Below you will find longitudinal speed of sound, shear modulus and Poisson's ratio of 12 crystals that contain titanium. The numbers come from HISS calculations run in the unnamed code.

| crystal | structure | longitudinal speed of sound (km/s) | shear modulus (GPa) | Poisson's ratio |
|---|---|---|---|---|
| TiMnIrGe | F-43m | 6.255 | 152.04 | 0.2493 |
| Ti4NiPt3Ge4 | P-43m | 5.541 | 81.60 | 0.3037 |
| TiNiGe | half-Heusler | 6.712 | 100.27 | 0.2598 |
| TiAlAg2 | P4/mmm | 4.464 | 33.38 | 0.3465 |
| Ti2NiPtGe2 | P-4m2 | 5.825 | 86.22 | 0.2915 |
| Ti2VC3 | Immm | 10.831 | 236.87 | 0.2007 |
| TiZn2GeO6 | R3 | 8.081 | 114.46 | 0.2925 |
| TiAlPt2 | P4/mmm | 5.153 | 100.22 | 0.3018 |
| TiPtGe | half-Heusler | 5.313 | 77.24 | 0.3159 |
| HfTi2C3 | Immm | 8.348 | 211.37 | 0.1926 |
| Ti2SiGeO8 | I-4m2 | 9.200 | 90.33 | 0.3475 |
| Ti4Ni3PtGe4 | P-43m | 6.194 | 91.42 | 0.2790 |

In most cases a higher Poisson's ratio goes along with a lower shear modulus. TiZn2GeO6 goes against this: its Poisson's ratio is higher than that of Ti4Ni3PtGe4 (0.2925 against 0.2790), yet its shear modulus is higher (114.46 GPa against 91.42 GPa). Of all the crystals listed, Ti2SiGeO8 has the highest Poisson's ratio (0.3475) and HfTi2C3 the lowest (0.1926).